The table below lists the bulk modulus, Poisson's ratio, refractive index and static permittivity of 13 crystals that contain germanium, all calculated with PBEsol in the unnamed code.

<table>
<tr><th>crystal</th><th>bulk modulus (GPa)</th><th>Poisson's ratio</th><th>long-wavelength refractive index</th><th>static relative permittivity</th></tr>
<tr><td>Zn4SiGe3O12 (R3)</td><td>218</td><td>0.279</td><td>2.150</td><td>19.24</td></tr>
<tr><td>ZrHfGe2O8 (I-4)</td><td>227</td><td>0.319</td><td>2.205</td><td>18.34</td></tr>
<tr><td>Ge5SnN8 (I-4)</td><td>167</td><td>0.286</td><td>2.488</td><td>14.11</td></tr>
<tr><td>HfGeO4 (I4_1/amd)</td><td>213</td><td>0.315</td><td>2.086</td><td>13.87</td></tr>
<tr><td>Ge3Se4O2 (P1)</td><td>28</td><td>0.236</td><td>2.852</td><td>13.80</td></tr>
<tr><td>Si3Ge2PbC6 (P31m)</td><td>186</td><td>0.195</td><td>2.925</td><td>12.29</td></tr>
<tr><td>Mg2GeSnP4 (I-4)</td><td>64</td><td>0.310</td><td>3.102</td><td>12.12</td></tr>
<tr><td>Ge2SiN4 (Cc)</td><td>216</td><td>0.277</td><td>2.324</td><td>11.13</td></tr>
<tr><td>GeSn3Se2S6 (P1)</td><td>14</td><td>0.259</td><td>2.534</td><td>10.48</td></tr>
<tr><td>GeSn3S8 (C2)</td><td>14</td><td>0.259</td><td>2.439</td><td>9.78</td></tr>
<tr><td>Mg4Si2GeSnN8 (P1)</td><td>157</td><td>0.271</td><td>2.228</td><td>9.31</td></tr>
<tr><td>Cs4GeSnCl12 (R-3m)</td><td>11</td><td>0.268</td><td>1.728</td><td>6.02</td></tr>
<tr><td>Ti2SiGeO8 (C2)</td><td>19</td><td>0.162</td><td>1.641</td><td>5.24</td></tr>
</table>

As a rule, though not always, a crystal with a higher bulk modulus also has a higher static permittivity. The trend does not hold for Ge2SiN4 and Ge5SnN8. With 216 GPa, Ge2SiN4 has the higher bulk modulus (against 167 GPa for Ge5SnN8), but its static permittivity is lower: 11.13 against 14.11. One more exception involves Mg4Si2GeSnN8 and Ge3Se4O2. If we compare the two, the bulk modulus of Mg4Si2GeSnN8 is higher, 157 GPa against 28 GPa. Its static permittivity, however, is lower: 9.31 for Mg4Si2GeSnN8 and 13.80 for Ge3Se4O2.